Mean nearest-neighbour distance and energy above the bulk for a set of single layers that contain bromine

The table lists mean nearest-neighbour distance and energy above the bulk for 10 single layers that contain bromine. All values were obtained from MACE-MPA-0+D3(BJ) calculations in MACE.

```
crystal      mean nearest-neighbour distance (Å)  energy above the bulk (J/m²)
Sb4AsTe4Br                                  2.90                         0.429
InSb2Se4Br                                  2.72                         0.438
BiBrO                                       2.63                         0.365
HfTiAs2Br2                                  2.61                         0.528
Bi4BrCl3O4                                  2.59                         0.378
NaLiNb2Br12                                 2.57                         0.302
ScVAs2Br2                                   2.54                         0.390
LuScBr2O2                                   2.43                         0.365
ZrBrN                                       2.36                         0.210
NbBr2O                                      2.26                         0.280
```

The data show a tendency for mean nearest-neighbour distance to be larger where energy above the bulk is higher. Compared with BiBrO, ScVAs2Br2 has a higher energy above the bulk (0.390 J/m² versus 0.365 J/m²) and yet a smaller mean nearest-neighbour distance (2.54 Å versus 2.63 Å). With 2.90 Å, the mean nearest-neighbour distance of Sb4AsTe4Br is the largest in the set. At the other end, NbBr2O has 2.26 Å.